Table of shear modulus, density, bulk modulus and maximum zone-centre phonon frequency without LO shift for crystals that contain nickel

This table collects calculated shear modulus, density, bulk modulus and maximum zone-centre phonon frequency without LO shift for 12 crystals that contain nickel. The method throughout is SevenNet-l3i5, and the program is SevenNet 0.13.0.

| crystal | structure | shear modulus (GPa) | density (g/cm³) | bulk modulus (GPa) | max. phonon at Γ, no LO shift (cm⁻¹) |
|---|---|---|---|---|---|
| TaNbNi6 | Pmm2 | 57 | 10.5 | 206 | 248.7 |
| HfNiGe | half-Heusler | 37 | 10.1 | 136 | 194.5 |
| Ni3Pd | Pmmn | 53 | 9.7 | 192 | 262.0 |
| CoNiCu2 | P4mm | 71 | 9.0 | 199 | 352.4 |
| Fe5Co3Ni2 | Cmmm | 75 | 8.5 | 233 | 268.8 |
| Al4Co3Ni2Ru3 | P2/m | 72 | 7.9 | 201 | 374.0 |
| Mn2ZnNi4Si | R-3m | 35 | 7.8 | 146 | 284.8 |
| Cr6FeNi | Pm-3 | 68 | 7.7 | 237 | 303.0 |
| Ti2Al5Ni2Rh5 | P4mm | 39 | 7.5 | 191 | 364.7 |
| CoNiRuSi6 | I4mm | 32 | 5.2 | 172 | 391.8 |
| Ni3RuSi8 | P4/mmm | 25 | 5.0 | 174 | 384.3 |
| Sc2NiGeN4 | P-6m2 | 24 | 4.8 | 137 | 576.0 |

The highest maximum zone-centre phonon frequency without LO shift in the table belongs to Sc2NiGeN4 (576.0 cm⁻¹). The lowest maximum zone-centre phonon frequency without LO shift belongs to HfNiGe (194.5 cm⁻¹). The maximum zone-centre phonon frequency without LO shift and the density tend to run in opposite directions here. Where the maximum zone-centre phonon frequency without LO shift is higher, the density is mostly lower. Compare CoNiCu2 with Mn2ZnNi4Si: the maximum zone-centre phonon frequency without LO shift of CoNiCu2 is higher (352.4 cm⁻¹ against 284.8 cm⁻¹), while its density is higher (9.0 g/cm³ against 7.8 g/cm³). This runs against the tendency.